Using GPAW with PBE, the distance to the site's neighbours and change in volume per atom were calculated for 14 point defects in crystals that contain ruthenium. The table shows the results.

```
crystal      crystal structure                                           defect  mean distance to neighbours (Å)  change in volume (%)
SrNbRu2Si2                P4mm                                           25% Bi                           2.8310                 4.609
Zr4Pt3RuSi4                 Pm                       Bi-doped, cell of 24 atoms                           2.8611                 3.660
TiRuO4                    Cmmm                                          12.5% N                           1.9466                 3.201
TiRuSi                    Pnma                                           25% Al                           2.6650                 1.793
PdRuSi2                 Pmn2_1                                           25% Zn                           2.5928                 1.752
Al4CuRu                   R-3m                                           25% Zn                           2.6161                 1.112
NiRuSi2                 Pmn2_1                                         12.5% Al                           2.5279                 0.985
RuSi                     P2_13                                         12.5% Re                           2.7255                 0.660
Al4CoRu                   R-3m                                           25% Ge                           2.4481                -0.037
TaAlRu2                 P4/mmm                                           25% Ge                           2.6403                -0.070
RuSb2                     Pnnm  25% Fe, −2.4% biaxial strain in the (001) plane                           2.5774                -0.823
BaCuRuAs2                I-4m2                       La-doped, cell of 25 atoms                           3.3616                -2.652
Ru4Si3Ge                    R3                                           25% Mn                           2.6950                -2.741
NiRu2                    P-3m1                                           25% Co                           2.5824                -3.428
```

In this table, no clear link between the change in volume per atom and the distance to the site's neighbours can be seen. At the top of the range of distance to the site's neighbours is La-doped BaCuRuAs2 with 3.3616 Å. At the bottom is TiRuO4 with 12.5% N with 1.9466 Å.